Calculated distance to the site's neighbours, change in volume per atom and maximum gap near the Fermi level of point defects in crystals that contain arsenic

For 9 point defects in crystals that contain arsenic I calculated the distance to the site's neighbours, change in volume per atom and maximum gap near the Fermi level with r2SCAN, running the calculations in VASP. The table lists the results.

| crystal | crystal structure | defect | mean distance to neighbours (Å) | change in volume (%) | max. gap near the Fermi level (eV) |
|---|---|---|---|---|---|
| AlInAsP | Pmn2_1 | 12.5% Sn | 2.64 | 0.855 | 1.412 |
| AlGa3SbAs3 | Amm2 | Hg-doped, cell of 32 atoms | 2.64 | 1.060 | 0.529 |
| Na3AsSe3 | R3c | Sn-doped, cell of 28 atoms | 2.58 | 0.863 | 1.043 |
| AlGa4As5 | I-4 | Sn-doped, cell of 30 atoms | 2.58 | 1.791 | 1.014 |
| AlGaAsP | P3m1 | S-doped, cell of 36 atoms | 2.45 | -0.339 | 1.654 |
| Ga3AlAs4 | Pmm2 | Si-doped, cell of 32 atoms | 2.40 | 0.216 | 1.229 |
| Al4As3P | P-43m | Ni-doped, cell of 32 atoms | 2.35 | -0.858 | 0.822 |
| In2AsP | R3m | Ru-doped, cell of 28 atoms | 2.34 | -1.691 | 0.579 |
| AlGa5As4P2 | Pmm2 | Si-doped, cell of 24 atoms | 2.34 | -0.533 | 1.039 |

As a rule, the change in volume per atom is larger where the distance to the site's neighbours is larger, though not in every case. Compare AlInAsP with 12.5% Sn with Sn-doped AlGa4As5. With 2.64 Å against 2.58 Å, AlInAsP with 12.5% Sn has a larger distance to the site's neighbours, yet its change in volume per atom of 0.855 % is smaller than the 1.791 % of Sn-doped AlGa4As5. I split the table into the 5 crystals that contain phosphorus and the others. The mean distance to the site's neighbours is 2.42 Å for the first group and 2.55 Å for the second.